We calculated net spin moments per atom for 9 crystals of space group P6_3/mmc with PBEsol, using VASP 6.6.1, and put the results in the table below. The structures themselves were relaxed beforehand with PBE. Just to be clear, the mean atomic mass comes from the formula, not from the calculations.

```
crystal  net moment per atom (μB)  mean atomic mass (u)
BaVSe3                      0.164                  85.0
InCoNi                      0.293                  77.5
YMnSe3                      0.800                  76.2
Ni3Pd                       0.563                  70.6
NbMn2                       0.222                  67.6
FeGe                        0.977                  64.2
Fe3Ge                       1.600                  60.0
YMnS3                       0.801                  48.0
YMnO3                       0.800                  38.4
```

Crystals with a higher mean atomic mass mostly have a smaller net spin moment per atom. It doesn't hold for FeGe compared with YMnO3. Its mean atomic mass is higher (64.2 u against 38.4 u), yet its net spin moment per atom, at 0.977 μB, is larger than that of YMnO3, at 0.800 μB. Of all the crystals listed, Fe3Ge comes out with the largest net spin moment per atom, 1.600 μB, while BaVSe3 has the smallest, 0.164 μB.